The table gives calculated values for 11 point defects in crystals that contain titanium. It shows the density of states near the Fermi level and distance to the site's neighbours. We used PBEsol in VASP for all of them.

```
crystal      crystal structure                      defect  DOS within 0.4 eV of the Fermi level (states/eV per atom)  mean distance to neighbours (Å)
Ti3NbN4                   Cmmm                       25% C                                                      0.362                           2.1168
TiN                  rock salt  Sb-doped, cell of 54 atoms                                                      0.390                           2.1273
Ti5C2N3                   R-3m                     16.7% B                                                      0.318                           2.1578
TiTa3Al2C2                P3m1   N-doped, cell of 32 atoms                                                      0.344                           2.1601
HfTiN2                  P4/mmm                     6.25% C                                                      0.379                           2.1609
Ti4Co7Ge6                Im-3m  Fe-doped, cell of 34 atoms                                                      0.580                           2.3630
Ti5NiPd2Si8                 Pm                      20% Ta                                                      0.491                           2.6188
Ti2Mo5                    Fmmm                       5% Ta                                                      0.908                           2.7535
Ti2Al5                    R-3m                      20% Si                                                      0.675                           2.7791
TiTaAl2                   Cmmm  Hf-doped, cell of 36 atoms                                                      0.640                           2.8664
Ti7Nb3Si6                P-62m  Hf-doped, cell of 32 atoms                                                      0.774                           3.0286
```

The distance to the site's neighbours and the density of states near the Fermi level tend to rise together. A crystal with a larger distance to the site's neighbours usually has a higher density of states near the Fermi level too. The trend does not hold for Ti5C2N3 with 16.7% B and Ti3NbN4 with 25% C. Ti5C2N3 with 16.7% B has a distance to the site's neighbours of 2.1578 Å and Ti3NbN4 with 25% C one of 2.1168 Å. Still, the density of states near the Fermi level of Ti5C2N3 with 16.7% B is lower: 0.318 states/eV per atom against 0.362 states/eV per atom. The mean density of states near the Fermi level is 0.362 states/eV per atom for the 4 crystals that contain nitrogen. It is 0.630 states/eV per atom for the other crystals.